The table lists 9 crystals of space group Pm-3n with their elastic constant C44, density of states near the Fermi level and lattice parameter a, calculated with PBEsol in Quantum ESPRESSO 7.5. The mean atomic mass needs no calculation beyond the formula itself.

| crystal | C44 (GPa) | DOS within 0.2 eV of the Fermi level (states/eV per atom) | a (Å) | mean atomic mass (u) |
|---|---|---|---|---|
| V3Co | 99.35 | 0.77 | 4.5868 | 52.94 |
| V3Au | 53.30 | 1.76 | 4.8053 | 87.45 |
| W3Si | 123.22 | 0.43 | 4.8990 | 144.90 |
| TiMo3 | 40.97 | 0.92 | 4.9845 | 83.93 |
| Nb3Os | 70.33 | 0.66 | 5.1066 | 117.24 |
| Ti3Sb | 14.22 | 1.63 | 5.1520 | 66.34 |
| Ta3Au | 45.62 | 1.39 | 5.1740 | 184.95 |
| Nb3Sb | 76.81 | 0.58 | 5.2365 | 100.12 |
| Zr3Hg | 53.57 | 0.78 | 5.5175 | 118.57 |

Comparing any two crystals, the one with the higher density of states near the Fermi level usually has the lower elastic constant C44. For V3Au and TiMo3, the density of states near the Fermi level is 1.76 states/eV per atom and 0.92 states/eV per atom, and the elastic constant C44 is 53.30 GPa and 40.97 GPa. Here the crystal with the higher density of states near the Fermi level has the higher elastic constant C44, against the tendency.